**Table of band gaps, crystals that contain oxygen**

For 13 crystals that contain oxygen, band gaps were computed. The method was HSE06@PBE, and the program was GPAW 26.7.0. The table shows the results. The structures used here come from a relaxation with PBEsol. That step came first. The column for mean atomic mass is not a result of the calculations. It is taken from the formula.

| crystal | structure | band gap (eV) | mean atomic mass (u) |
|---|---|---|---|
| Zr3HfO8 | I-42m | 6.2 | 48.3 |
| Li6AsClO5 | F-43m | 5.7 | 17.8 |
| GeO2 | I-42d | 5.6 | 34.9 |
| SrCaHfSnO6 | F-43m | 5.6 | 52.1 |
| LaH3O3 | P6_3/m | 5.6 | 27.1 |
| LiNO3 | R-3c | 5.2 | 13.8 |
| LaLuMgO4 | I4mm | 4.7 | 57.5 |
| YAlGaInO6 | R3 | 4.7 | 39.6 |
| K2BaGeO4 | I-4 | 4.5 | 44.0 |
| CsNbWO6 | Imma | 4.5 | 56.2 |
| Mg3ZnO4 | Pmm2 | 3.7 | 25.3 |
| ZrHfGeSnO8 | Pmmm | 3.1 | 49.1 |
| Li3AuH4O4 | Cm | 3.0 | 23.8 |

- Zr3HfO8 has the largest band gap in the table, 6.2 eV. The smallest band gap belongs to Li3AuH4O4, with 3.0 eV.
- Here the band gap says little about the mean atomic mass. No clear trend is seen.
- The band gap is almost equal for Li6AsClO5 (5.7 eV) and SrCaHfSnO6 (5.6 eV). The mean atomic mass is not: 17.8 u for Li6AsClO5, 52.1 u for SrCaHfSnO6.